Maximum zone-centre phonon frequency without LO shift, Young's modulus, minimum optical phonon frequency and bulk modulus of crystals that contain oxygen

The table lists maximum zone-centre phonon frequency without LO shift, Young's modulus, minimum optical phonon frequency and bulk modulus for 18 crystals that contain oxygen. All values were calculated with MACE-MPA-0 in MACE.

```
crystal             max. phonon at Γ, no LO shift (cm⁻¹)  Young's modulus (GPa)  min. optical phonon at Γ (cm⁻¹)  bulk modulus (GPa)
MgAl2O4 (spinel)                                     729                    253                            243.7              185.96
Y2ScInO6 (R3)                                        577                    164                            141.9              143.72
Ni2PtTeO6 (R3)                                       584                    136                            137.4              153.29
Li2ZrMoO6 (R3)                                       855                    143                            133.3               98.60
Al3BiO6 (R3)                                         724                    215                            123.6              170.88
Y3GaO (Pm-3m)                                        378                    113                            120.3               80.28
YInSiGeO7 (P1)                                       938                    135                             99.7              126.25
La3Y3Ta2O14 (C2)                                     816                    178                             76.0              124.49
La3Si2N3O4 (Immm)                                    902                    244                             74.8              169.25
Zn3CdSn2O8 (Imm2)                                    641                    126                             73.9              134.79
PbSbPO6 (P312)                                       707                    133                             72.7              106.71
BaSrTiNbO6 (F-43m)                                   667                    226                             72.3              162.19
KHf2AlO6 (Amm2)                                      786                     66                             63.8               59.15
BaSrTa2O6 (P4/mmm)                                   568                    188                             60.6              171.17
SrNb2PbO6 (P4/mmm)                                   535                    154                             24.3              172.35
BaMgSO (Cmcm)                                        628                     77                            -35.3               54.08
LaTiSeO2 (P4/mmm)                                    348                    106                           -163.4              135.54
LiRePb2O6 (Fm-3m)                                    795                     69                           -164.4               78.96
```

Compare the two ends. MgAl2O4 shows the highest Young's modulus, 253 GPa. KHf2AlO6 shows the lowest Young's modulus, 66 GPa. Young's modulus and bulk modulus tend to move together. Where the Young's modulus is higher, the bulk modulus is mostly higher.

One exception is Li2ZrMoO6 compared with LaTiSeO2. The Young's modulus of Li2ZrMoO6 is higher (143 GPa against 106 GPa). Its bulk modulus, 98.60 GPa, is still lower than the 135.54 GPa of LaTiSeO2. Another case goes against the trend. Compare La3Y3Ta2O14 with Ni2PtTeO6. For Young's modulus, La3Y3Ta2O14 leads with 178 GPa, while Ni2PtTeO6 has 136 GPa. For bulk modulus, the order does not follow: La3Y3Ta2O14 has 124.49 GPa, Ni2PtTeO6 has 153.29 GPa, so the value for La3Y3Ta2O14 is lower. A minus sign marks an imaginary phonon frequency in this table. Such a mode shows that the structure is not stable in this form.